**Table: lattice parameter a, Poisson's ratio and refractive index, crystals of space group P2/m that contain chlorine**

The table lists lattice parameter a, Poisson's ratio and refractive index for 6 crystals of space group P2/m that contain chlorine, all calculated with PBE+D3(BJ) in VASP 6.6.1.

| crystal | a (Å) | Poisson's ratio | long-wavelength refractive index |
|---|---|---|---|
| CaMgCl4 | 6.1734 | 0.2682 | 1.7 |
| CaZnCl4 | 6.1681 | 0.2867 | 1.8 |
| MgCdCl4 | 6.2299 | 0.2843 | 1.8 |
| Mg2Br3Cl | 8.9420 | 0.2521 | 1.8 |
| ZnCdCl4 | 6.1983 | 0.2979 | 1.9 |
| ScAgCl4 | 5.7929 | 0.3491 | 1.9 |

There is a general tendency here for a larger lattice parameter a to go with a lower Poisson's ratio. Compare MgCdCl4 with CaMgCl4: MgCdCl4 has the larger lattice parameter a (6.2299 Å against 6.1734 Å) but the higher Poisson's ratio (0.2843 against 0.2682). Range of lattice parameter a: from 5.7929 Å for ScAgCl4 up to 8.9420 Å for Mg2Br3Cl. The 3 crystals that contain magnesium have a mean lattice parameter a of 7.1151 Å, the others one of 6.0531 Å.